The maximum shift of a host atom and outward shift of the neighbours given below were computed for 11 point defects in crystals that contain silicon at the PET-MAD-S 1.6+D3(BJ) level, with UPET 0.3.1 used for all runs.

```json
[
  {"crystal": "Si3As4", "crystal structure": "P-43m", "defect": "As vacancy, cell of 27 atoms", "max. shift of a host atom (Å)": 1.44, "mean outward shift of neighbours (Å)": -0.506},
  {"crystal": "SiGeSnN4", "crystal structure": "Pm", "defect": "Si-on-Sn antisite (site 1 of 2), cell of 28 atoms", "max. shift of a host atom (Å)": 0.41, "mean outward shift of neighbours (Å)": -0.262},
  {"crystal": "SiGe5N8", "crystal structure": "Pm", "defect": "Si-on-Ge antisite (site 4 of 5), cell of 28 atoms", "max. shift of a host atom (Å)": 0.09, "mean outward shift of neighbours (Å)": -0.080},
  {"crystal": "Zn2SiGeAs4", "crystal structure": "I-4", "defect": "Si-on-Ge antisite, cell of 40 atoms", "max. shift of a host atom (Å)": 0.06, "mean outward shift of neighbours (Å)": -0.060},
  {"crystal": "HfPtSi", "crystal structure": "Pnma", "defect": "Pt vacancy, cell of 23 atoms", "max. shift of a host atom (Å)": 0.14, "mean outward shift of neighbours (Å)": -0.051},
  {"crystal": "Ti2Pt2SiGe", "crystal structure": "R3m", "defect": "Ge-on-Ti antisite (site 1 of 2), cell of 24 atoms", "max. shift of a host atom (Å)": 0.04, "mean outward shift of neighbours (Å)": -0.010},
  {"crystal": "Si2GeN4", "crystal structure": "P2_1/m", "defect": "Ge-on-Si antisite (site 2 of 2), cell of 28 atoms", "max. shift of a host atom (Å)": 0.08, "mean outward shift of neighbours (Å)": 0.072},
  {"crystal": "SiC", "crystal structure": "P6_3mc", "defect": "Si vacancy (site 2 of 3), cell of 47 atoms", "max. shift of a host atom (Å)": 0.24, "mean outward shift of neighbours (Å)": 0.213},
  {"crystal": "NaSi2", "crystal structure": "P4_132", "defect": "Na-on-Si antisite, cell of 24 atoms", "max. shift of a host atom (Å)": 0.53, "mean outward shift of neighbours (Å)": 0.215},
  {"crystal": "Si5SnC6", "crystal structure": "Pm", "defect": "Si vacancy (site 3 of 5), cell of 23 atoms", "max. shift of a host atom (Å)": 0.74, "mean outward shift of neighbours (Å)": 0.300},
  {"crystal": "TiSiC2", "crystal structure": "P6_3mc", "defect": "Si-on-C antisite (next to 3 Si and 1 Ti), cell of 32 atoms", "max. shift of a host atom (Å)": 0.77, "mean outward shift of neighbours (Å)": 0.302}
]
```

In terms of maximum shift of a host atom, the As vacancy in Si3As4 comes out on top with 1.44 Å, and the Ge-on-Ti antisite in Ti2Pt2SiGe at the bottom with 0.04 Å. In this set of crystals, outward shift of the neighbours and maximum shift of a host atom do not appear to be related in any clear way. When only the 5 crystals that contain germanium are considered, the mean maximum shift of a host atom is 0.14 Å. The rest average 0.64 Å.